Calculated values, PBEsol in VASP 6.6.1: maximum shift of a host atom, maximum atomic spin moment and defect formation energy for 6 oxygen interstitials, one row per crystal.

```
crystal    crystal structure                            defect  max. shift of a host atom (Å)  max. spin moment of an atom (μB)  defect formation energy (eV)
AlFeAs2O6                R3m  O interstitial, cell of 41 atoms                           0.11                             3.979                        -0.034
KMnAs                 P4/nmm  O interstitial, cell of 25 atoms                           0.16                             3.435                        -0.742
Cr2Se3                   R-3  O interstitial, cell of 31 atoms                           0.74                             2.649                        -0.526
HfTi2VO8                P2/m  O interstitial, cell of 25 atoms                           0.81                             0.943                         1.344
Na2CuF4               P2_1/c  O interstitial, cell of 29 atoms                           1.77                             0.823                         1.749
Ba2ZnN2               I4/mmm  O interstitial, cell of 26 atoms                           0.24                             0.183                        -1.564
```

The O interstitial in Na2CuF4 has the largest maximum shift of a host atom in the table (1.77 Å), and the O interstitial in AlFeAs2O6 has the smallest maximum shift of a host atom (0.11 Å). Where the maximum atomic spin moment is larger, the maximum shift of a host atom is usually smaller. The rule is not strict. Compare the O interstitial in HfTi2VO8 and the O interstitial in Ba2ZnN2. The maximum atomic spin moment of the O interstitial in HfTi2VO8 is larger (0.943 μB against 0.183 μB), and still its maximum shift of a host atom is larger (0.81 Å against 0.24 Å).

I treat the defects as neutral and take the pure elements as the reservoir for added or removed atoms.